Computed maximum atomic spin moment and gap between filled and empty levels for point defects in crystals that contain germanium

Here we look at 12 point defects in crystals that contain germanium. For each one, the maximum atomic spin moment and gap between filled and empty levels were computed with HSE06, using VASP, and the results are collected in the table. The structures used here were relaxed beforehand with r2SCAN, another method.

```
crystal     crystal structure                                      defect  max. spin moment of an atom (μB)  gap between filled and empty levels (eV)
GeTe                      R3m                                    12.5% Cr                             3.895                                     0.000
SiGe3                    C2/m                  Mn-doped, cell of 32 atoms                             3.954                                     0.000
Ge3N4                    P31c  Ge vacancy (site 1 of 2), cell of 27 atoms                             0.784                                     0.000
SiGe2Sn3N8                 Pm                                     6.25% S                             0.189                                     0.393
Si2Ge3SnN8                 Pm  Ge vacancy (site 3 of 3), cell of 27 atoms                             0.629                                     0.419
CdGeP2                  I-42d                  Si-doped, cell of 32 atoms                             0.196                                     0.457
ZnCu2GeS4              Pmn2_1                  Cl-doped, cell of 32 atoms                             0.245                                     0.964
ZnGeO3                    R-3                  Au-doped, cell of 40 atoms                             0.608                                     1.549
CaGe2O5                   P-1                   B-doped, cell of 32 atoms                             0.510                                     2.269
ZnGeN2                 Pna2_1                   V-doped, cell of 32 atoms                             0.977                                     2.516
GeO2                     Pbcn                   V-doped, cell of 24 atoms                             0.975                                     2.825
MgZnGeO4                 Imma                  Cu-doped, cell of 28 atoms                             0.770                                     2.846
```

For gap between filled and empty levels and maximum atomic spin moment, this table shows no clear relation. Splitting the table helps here. Crystals that contain oxygen, 4 in all, average 2.372 eV in gap between filled and empty levels, and the rest average 0.594 eV.